### Mean nearest-neighbour distance and formation energy of crystals that contain aluminium

Listed below are 8 crystals that contain aluminium. Their mean nearest-neighbour distance and formation energy were calculated in Quantum ESPRESSO 7.5 with PBE.

```
crystal           mean nearest-neighbour distance (Å)  formation energy (eV/atom)
YAl8Au4 (I4/mmm)                                2.708                      -0.339
AlCuS2 (I-42d)                                  2.291                      -0.817
Al2GaH9 (P-3m1)                                 1.724                       0.098
AlCo3C (Pm-3m)                                  2.012                      -0.218
Al5Hg (P2/m)                                    2.820                       0.099
Al3Cu (I4/mmm)                                  2.778                      -0.047
Y2AlGe2Sn (C2/m)                                2.874                      -0.587
Ti4Al7Co (Imm2)                                 2.716                      -0.409
```

Mean nearest-neighbour distance ranges from 1.724 Å for Al2GaH9 to 2.874 Å for Y2AlGe2Sn. Formation energy and mean nearest-neighbour distance show no clear relation in this table. Despite close formation energy values of 0.098 eV/atom and 0.099 eV/atom, Al2GaH9 and Al5Hg differ clearly in mean nearest-neighbour distance: 1.724 Å and 2.820 Å.